# Minimum direct gap, electron affinity and ionisation energy of films that contain phosphorus

This page collects minimum direct gap, electron affinity and ionisation energy for 10 films that contain phosphorus. All values come from PBEsol+D3(BJ) calculations in GPAW 26.7.0. The crystal structures used here are relaxed beforehand with PBE.

```
crystal	crystal structure	film	minimum direct gap (eV)	electron affinity (eV)	ionisation energy (eV)
Al4GaP5(100)	I-4	4.4 Å	0.7	5.054	5.78
GaInP2(11-20)	R3m	6.1 Å	0.7	4.786	5.36
InP(10-10)	wurtzite	14.6 Å	0.8	4.379	5.17
Al3Ga2As3P2(100)	Imm2	8.0 Å	1.2	4.220	5.39
AlIn2As2P(010)	Cm	8.4 Å	1.3	3.847	5.15
Al5GaAs4P2(010)	Cm	18.0 Å	1.4	4.399	5.31
In2AsP(11-20)	R3m	4.3 Å	1.7	3.628	5.30
AlP(11-20)	wurtzite	15.5 Å	1.8	3.888	5.70
GaP(11-20)	wurtzite	9.7 Å	1.9	3.876	5.46
Al2Ga3As3P2(100)	Imm2	4.0 Å	1.9	3.726	5.59
```

Al4GaP5(100) shows the highest ionisation energy in the table, at 5.78 eV, while AlIn2As2P(010) has the lowest, at 5.15 eV. Across the table, electron affinity and ionisation energy vary without a clear pattern between them. The 4 crystals that contain indium have a mean ionisation energy of 5.25 eV, the others one of 5.54 eV.